# Calculated band gaps for crystals that contain indium

Values of band gaps for 8 crystals that contain indium. They were calculated in VASP with M05-2X. Geometries were not relaxed here. They were taken from a relaxation with PBEsol. The mean atomic mass is given for reference. It follows directly from the formula.

```
crystal             mean atomic mass (u)  band gap (eV)
Cs2InAgCl6 (Fm-3m)                    70            5.3
RbInTe2 (I4/mcm)                     114            4.3
KInTe2 (I4/mcm)                      102            4.1
GaInCdTe4 (I-4)                      115            4.1
GaInHgTe4 (I-4)                      128            3.7
NaInTe2 (I4/mcm)                      98            3.7
MnGaInTe4 (I-4)                      107            3.7
CaGaInTe4 (I-4)                      105            3.5
```

There is no clear link between mean atomic mass and band gap here.